The density of states near the Fermi level and volume per atom in the following table were computed in VASP with r2SCAN-L, for 10 crystals of three elements. The mean atomic mass in the table is not a result of the calculations. It follows directly from the formula.

```
crystal,structure,DOS within 0.2 eV of the Fermi level (states/eV per atom),volume per atom (Å³),mean atomic mass (u)
TaNbGe,I4/mmm,0.55,17.48,115
Ta2SiGe,Cmmm,0.42,16.31,116
TaVGe,I4/mmm,0.83,16.35,102
ZrTaC2,R-3m,0.29,12.03,74
CaCu2Sn2,P4/nmm,0.41,21.29,81
Al4Ni3Pt,Cmmm,0.38,12.50,60
Nb3AlCu2,P4/mmm,0.67,15.52,72
TaNbC2,R-3m,0.35,11.25,74
TiTa2Si2,P4/mbm,0.27,15.39,93
NbV3C4,Pm-3m,0.57,9.67,37
```

Of all the crystals here, CaCu2Sn2 has the largest volume per atom (21.29 Å³), while NbV3C4 has the smallest (9.67 Å³). There is a general tendency for the mean atomic mass and the volume per atom to rise together, though not in every case. Compare Ta2SiGe and CaCu2Sn2: the mean atomic mass is higher for Ta2SiGe (116 u, against 81 u), but the volume per atom is smaller (16.31 Å³, against 21.29 Å³). Taking the 3 crystals that contain carbon on their own, their volume per atom averages 10.98 Å³, against 16.41 Å³ for the rest.